## Calculated defect formation energy, maximum shift of a host atom and outward shift of the neighbours of point defects in crystals that contain phosphorus

We calculated the defect formation energy, maximum shift of a host atom and outward shift of the neighbours of 7 point defects in crystals that contain phosphorus with PBE, using the unnamed plane-wave code, and collected the results in the table below.

| crystal | crystal structure | defect | defect formation energy (eV) | max. shift of a host atom (Å) | mean outward shift of neighbours (Å) |
|---|---|---|---|---|---|
| Ru2SbP | Pmn2_1 | Sb-on-Ru antisite (11-fold site), cell of 32 atoms | 1.966 | 0.50 | 0.12 |
| LaFe4P12 | Im-3 | Fe vacancy, cell of 33 atoms | 3.898 | 0.04 | 0.04 |
| MnNiP | P-62m | P-on-Mn antisite, cell of 27 atoms | 2.511 | 0.39 | 0.03 |
| Ga2SbP | R3m | Ga-on-P antisite, cell of 28 atoms | 1.263 | 0.08 | 0.02 |
| TaNb3AsP3 | Cm | P-on-Nb antisite (site 1 of 3), cell of 24 atoms | 3.932 | 0.13 | 0.00 |
| GaInSbP | R3m | P-on-Sb antisite, cell of 28 atoms | -0.614 | 0.22 | -0.21 |
| Zn3P2 | P4_2/nmc | P vacancy (site 3 of 3), cell of 39 atoms | 2.260 | 0.36 | -0.22 |

The highest defect formation energy belongs to the P-on-Nb antisite in TaNb3AsP3 (3.932 eV), the lowest defect formation energy to the P-on-Sb antisite in GaInSbP (-0.614 eV). Knowing the maximum shift of a host atom of a crystal in this table says little about its defect formation energy.